This table gives computed change in volume per atom and distance to the site's neighbours for 17 point defects in crystals that contain silicon. The calculations used PET-OMAD-S as implemented in UPET.

```
crystal	crystal structure	defect	change in volume (%)	mean distance to neighbours (Å)
Si7Ge4C3	Imm2	7.14% Ga	0.41	2.11
Si9Ge	R3m	3.7% P	-0.27	2.37
SiGe3	Cm	5.56% Ga	-0.09	2.41
Si3Ge4Sn	Cm	8.33% Ga	0.26	2.44
LaCu2Si2	I4/mmm	25% Pd	1.98	2.45
Si3Ge	R3m	6.25% As, +4.5% biaxial strain in the (0001) plane	-0.08	2.50
Si9Sn5	R3m	In-doped, cell of 42 atoms	-0.08	2.59
WSiGe	I4mm	20% V	-1.08	2.62
Ta3WSi2	C2	25% As	1.04	2.62
W2MoSi6	C222	25% Nb	1.19	2.63
WMo2Si6	C222	Ta-doped, cell of 36 atoms	0.63	2.63
W3Mo2Si10	C2/m	10% Al	1.15	2.64
W3MoSi7Ge	Pm	14.3% Al	1.34	2.65
TaMoSi3Ge	P4mm	8.33% Zn	0.58	2.66
SrSi2	P4_132	Pb-doped, cell of 24 atoms	3.69	2.67
Cr3Si	Pm-3n	16.7% Nb	8.24	2.68
PdSi	Pnma	Sb-doped, cell of 32 atoms	2.34	2.71
```

Among these crystals, the change in volume per atom is largest for Cr3Si with 16.7% Nb (8.24 %). It is smallest for WSiGe with 20% V (-1.08 %). In most cases, the crystals with a larger distance to the site's neighbours also have a larger change in volume per atom. WSiGe with 20% V and Si7Ge4C3 with 7.14% Ga run against this trend. WSiGe with 20% V has the larger distance to the site's neighbours (2.62 Å against 2.11 Å). Yet its change in volume per atom is smaller (-1.08 % against 0.41 %). For the 8 crystals that contain germanium, the change in volume per atom averages 0.13 %. For the others, it averages 2.24 %.